Below are mean nearest-neighbour distance and surface energy of 14 films with (100) faces, calculated with PET-MAD-S 1.6+D3(BJ) using UPET.

| crystal | crystal structure | film | mean nearest-neighbour distance (Å) | surface energy (J/m²) |
|---|---|---|---|---|
| LaLuO3(100) | Pnma | 11.8 Å | 2.1939 | 1.43 |
| NbVO5(100) | Pmn2_1 | 9.3 Å | 1.7350 | 0.81 |
| YScN2(100) | P4/nmm | 6.7 Å | 2.1535 | 2.56 |
| YSc4N5(100) | I4/m | 3.6 Å | 2.0956 | 1.97 |
| In5SbAs4(100) | I-4m2 | 8.8 Å | 2.6369 | 0.66 |
| Sc4InN5(100) | C2/m | 13.8 Å | 2.1330 | 3.89 |
| AlGaO3(100) | C2/m | 11.8 Å | 1.8363 | 1.03 |
| TiO2(100) | Pbcn | 6.9 Å | 1.8313 | 1.71 |
| ZnCd2S3(100) | I-4m2 | 8.1 Å | 2.3838 | 0.60 |
| In3As2P(100) | I-4m2 | 4.3 Å | 2.5448 | 0.63 |
| Sc5GaN6(100) | C2/m | 13.5 Å | 2.1765 | 1.68 |
| Sc2InN3(100) | P2_1/m | 5.5 Å | 2.0770 | 2.97 |
| GeO2(100) | P4_12_12 | 7.4 Å | 1.7370 | 0.66 |
| HfO2(100) | P4_2/nmc | 14.4 Å | 2.0328 | 1.58 |

There is no clear relation between the mean nearest-neighbour distance and the surface energy in this table. YScN2(100) and Sc4InN5(100) have nearly the same mean nearest-neighbour distance (2.1535 Å, 2.1330 Å) but clearly different surface energy: 2.56 J/m² vs 3.89 J/m². The mean nearest-neighbour distance ranges from 1.7350 Å for NbVO5(100) to 2.6369 Å for In5SbAs4(100).